## Crystals of three elements: computed mean nearest-neighbour distance and density

Using SIESTA 5.4.2 with PBE, the mean nearest-neighbour distance and density were calculated for 13 crystals of three elements, and the table below gives the values. No calculation is needed for the mean atomic mass, which is given by the formula.

| crystal | structure | mean nearest-neighbour distance (Å) | density (g/cm³) | mean atomic mass (u) |
|---|---|---|---|---|
| ReTeS | F-43m | 2.5215 | 8.6 | 115 |
| V2Cd2O7 | C2/m | 1.8238 | 4.5 | 40 |
| ZrTi5N6 | C2/m | 2.1151 | 5.7 | 35 |
| ZrMoC2 | R-3m | 2.2405 | 7.6 | 53 |
| MgScAg2 | P4/mmm | 2.9423 | 6.0 | 71 |
| LuGa3Te4 | I422 | 2.9587 | 6.8 | 112 |
| MnPbO3 | R3c | 2.0562 | 8.8 | 62 |
| CsPbCl3 | cubic perovskite | 3.0782 | 4.0 | 89 |
| HfAl8Co4 | I4/mmm | 2.5301 | 5.8 | 48 |
| AlIn2As3 | P3m1 | 2.5816 | 4.8 | 80 |
| SiGe2Sn | R3m | 2.5076 | 4.6 | 73 |
| PdRu3Ge4 | Pm | 2.5147 | 9.3 | 88 |
| Be4GaRe | F-43m | 2.2892 | 8.1 | 49 |

CsPbCl3 has the largest mean nearest-neighbour distance in the table, 3.0782 Å, and V2Cd2O7 the smallest mean nearest-neighbour distance, 1.8238 Å. In most cases, a crystal with a higher mean atomic mass also has a larger mean nearest-neighbour distance.

Compared with MgScAg2, ReTeS has the higher mean atomic mass (115 u against 71 u). Even so, its mean nearest-neighbour distance is smaller: 2.5215 Å against 2.9423 Å. Another counterexample is provided by MnPbO3 and HfAl8Co4. With 62 u, MnPbO3 has a higher mean atomic mass than HfAl8Co4, which has 48 u, but the mean nearest-neighbour distance of MnPbO3, 2.0562 Å, is smaller than that of HfAl8Co4, 2.5301 Å.